### On the distance to the site's neighbours and change in volume per atom of point defects in crystals that contain gold

This table collects calculated values of distance to the site's neighbours and change in volume per atom for 20 point defects in crystals that contain gold. The calculations used PBEsol as implemented in the unnamed plane-wave code.

```
crystal      crystal structure                      defect  mean distance to neighbours (Å)  change in volume (%)
LiAuF6                     R-3  Ni-doped, cell of 32 atoms                             1.77                 -3.09
AgAuO                     Cmme  Ni-doped, cell of 24 atoms                             1.77                 -1.79
Mg4Ag3Au                 Im-3m  Cu-doped, cell of 32 atoms                             2.74                 -1.40
AuSn                 NiAs type                    4.17% Si                             2.62                 -1.16
Ni3Au3Sn2                 R-3m                    8.33% Zn                             2.64                 -0.90
AuPt                   WC type  Li-doped, cell of 36 atoms                             2.79                 -0.85
Au5Sn                      R32                    12.5% Pt                             2.88                 -0.83
AuPt7                    Fm-3m  Ni-doped, cell of 32 atoms                             2.74                 -0.74
TiAu2                   I4/mmm  Zn-doped, cell of 27 atoms                             2.78                 -0.40
SrGa2Au2                  Cmme  Al-doped, cell of 30 atoms                             2.57                 -0.15
TiAu                    P4/nmm                    6.25% Ag                             2.96                 -0.04
CuAu5Sn6                  C2/m  Ag-doped, cell of 36 atoms                             2.82                  0.01
La2AuPt3Si4                 C2  Al-doped, cell of 30 atoms                             2.50                  0.51
Ag3Au                   I4/mmm  In-doped, cell of 32 atoms                             2.90                  0.72
Ti3Au                    Pm-3n  Hf-doped, cell of 32 atoms                             2.97                  1.01
In2NiAu                   C2/m                    16.7% Pt                             2.77                  1.51
Zn5Au                    P-62m                    6.67% Al                             2.75                  1.66
Cs2CuAuO2                 C2/m  Pb-doped, cell of 36 atoms                             2.25                  1.78
V2AuPdS4                 P-3m1  Sn-doped, cell of 32 atoms                             2.50                  5.70
AuPO4                     C2/c                    12.5% Se                             2.19                 13.36
```

The 3 crystals that contain oxygen have a mean distance to the site's neighbours of 2.07 Å. The others average 2.69 Å. The distance to the site's neighbours and the change in volume per atom show no clear relation in this table.